### Calculated band gaps of crystals that contain tin

Using VASP at the SCAN level, we obtain the band gaps of 6 crystals that contain tin, listed in the table. The structures come from a prior relaxation with PBEsol. The mean atomic mass does not come from the calculations. It follows from the formula.

| crystal | structure | mean atomic mass (u) | band gap (eV) |
|---|---|---|---|
| Ba2ZrSnSe6 | P4/mmm | 96 | 0.00 |
| Zr10Sn7 | P-31m | 103 | 0.00 |
| La2IrSn4 | Amm2 | 135 | 0.00 |
| SiSn | P-6m2 | 73 | 0.43 |
| SnSiO4 | P2_1/c | 35 | 2.73 |
| TiSnPb2O6 | I4mm | 68 | 2.85 |

Crystals with a higher mean atomic mass mostly have a smaller band gap. A comparison of TiSnPb2O6 and SnSiO4 runs against this tendency. TiSnPb2O6 has the higher mean atomic mass of the two (68 u against 35 u), while its band gap (2.85 eV) is larger than that of SnSiO4 (2.73 eV).